The values below were calculated, not measured. They cover change in volume per atom, density of states near the Fermi level and distance to the site's neighbours for 8 point defects in crystals that contain germanium and were obtained with PBEsol in the unnamed code.

| crystal | crystal structure | defect | change in volume (%) | DOS within 0.4 eV of the Fermi level (states/eV per atom) | mean distance to neighbours (Å) |
|---|---|---|---|---|---|
| Hf4Co7Ge6 | Im-3m | 7.14% Ni | 0.43 | 0.54 | 2.4821 |
| ZrTiSiGe | Pm | 12.5% Al | 0.66 | 0.41 | 2.7153 |
| Si9GeSnC | Cm | 5.56% Co | -6.30 | 0.23 | 2.1816 |
| Si3Ge3Sn2C2 | R3m | Sb-doped, cell of 30 atoms | 0.65 | 0.21 | 2.2017 |
| GeSn | P3m1 | Sb-doped, cell of 24 atoms | 0.73 | 0.18 | 2.7753 |
| Si3Ge5Pb2 | I-4m2 | 4% P | -0.27 | 0.15 | 2.5203 |
| Si2GeSn | P3m1 | 11.1% Mg | -1.15 | 0.15 | 2.5423 |
| Ge3Sn2 | Cm | 5.56% Sb | 2.19 | 0.13 | 2.8334 |

Where the distance to the site's neighbours was larger, the change in volume per atom was mostly larger too. The comparison of Si2GeSn with 11.1% Mg with Sb-doped Si3Ge3Sn2C2 ran the other way. With 2.5423 Å against 2.2017 Å, Si2GeSn with 11.1% Mg had the larger distance to the site's neighbours, yet its change in volume per atom of -1.15 % was smaller than the 0.65 % of Sb-doped Si3Ge3Sn2C2. The 5 crystals that contain silicon had a mean distance to the site's neighbours of 2.4322 Å, the others one of 2.6969 Å. Although Si9GeSnC with 5.56% Co and Sb-doped Si3Ge3Sn2C2 were close in distance to the site's neighbours (2.1816 Å, 2.2017 Å), their change in volume per atom was not: -6.30 % for Si9GeSnC with 5.56% Co, 0.65 % for Sb-doped Si3Ge3Sn2C2. Of the crystals listed, Ge3Sn2 with 5.56% Sb had the largest distance to the site's neighbours, 2.8334 Å, and Si9GeSnC with 5.56% Co the smallest distance to the site's neighbours, 2.1816 Å.